Each row is one of 6 crystals of space group P-6m2 that contain oxygen. The columns give the density of states near the Fermi level and net spin moment per atom. These were calculated in Quantum ESPRESSO 7.5 with PBE.

| crystal | DOS within 0.2 eV of the Fermi level (states/eV per atom) | net moment per atom (μB) |
|---|---|---|
| V3GeS4O | 0.6 | 0.746 |
| Y2MnCrO6 | 0.2 | 0.700 |
| CsYMn2O6 | 0.1 | 0.594 |
| Li2MnZnO4 | 0.5 | 0.375 |
| KYCr2O6 | 0.4 | 0.298 |
| BaSrV2O6 | 0.5 | 0.054 |

The density of states near the Fermi level ranges from 0.1 states/eV per atom for CsYMn2O6 to 0.6 states/eV per atom for V3GeS4O. No clear tendency connects the density of states near the Fermi level with the net spin moment per atom in these crystals. The 3 crystals that contain yttrium have a mean density of states near the Fermi level of 0.2 states/eV per atom. The others have a mean of 0.5 states/eV per atom.